Below are 7 point defects in crystals that contain germanium. Their distance to the site's neighbours, maximum atomic spin moment, gap between filled and empty levels and change in volume per atom come from calculations with LDA, run in VASP 6.6.1.

| crystal | crystal structure | defect | mean distance to neighbours (Å) | max. spin moment of an atom (μB) | gap between filled and empty levels (eV) | change in volume (%) |
|---|---|---|---|---|---|---|
| Si2GeN4 | P2_1/m | S-doped, cell of 28 atoms | 2.3160 | 0.279 | 0.000 | 3.0 |
| LuScTiGeO6 | R3 | Hf-doped, cell of 40 atoms | 2.0971 | 0.189 | 0.000 | -0.7 |
| GeO2 | P3_221 | 16.7% Al | 1.7452 | 0.219 | 0.021 | 0.9 |
| Mg2TiGeO6 | R3 | Bi-doped, cell of 40 atoms | 2.1980 | 0.184 | 0.107 | 2.8 |
| Mg2SiGeN4 | Pc | C-doped, cell of 32 atoms | 2.0166 | 0.308 | 0.192 | 1.2 |
| MgGeN2 | Pna2_1 | C-doped, cell of 32 atoms | 2.0225 | 0.333 | 0.400 | 1.0 |
| Si5GeN8 | Pm | C-doped, cell of 42 atoms | 1.8027 | 0.339 | 0.428 | 1.0 |

Sorting the rows by maximum atomic spin moment reveals a pattern. Crystals whose maximum atomic spin moment is larger tend to have a gap between filled and empty levels that is larger, though not in every case. S-doped Si2GeN4 and Bi-doped Mg2TiGeO6 go against this tendency. S-doped Si2GeN4 has the larger maximum atomic spin moment of the two (0.279 μB and 0.184 μB), but its gap between filled and empty levels of 0.000 eV is smaller than that of Bi-doped Mg2TiGeO6, which is 0.107 eV. The 3 crystals that contain oxygen have a mean gap between filled and empty levels of 0.043 eV. For the rest, the mean is 0.255 eV.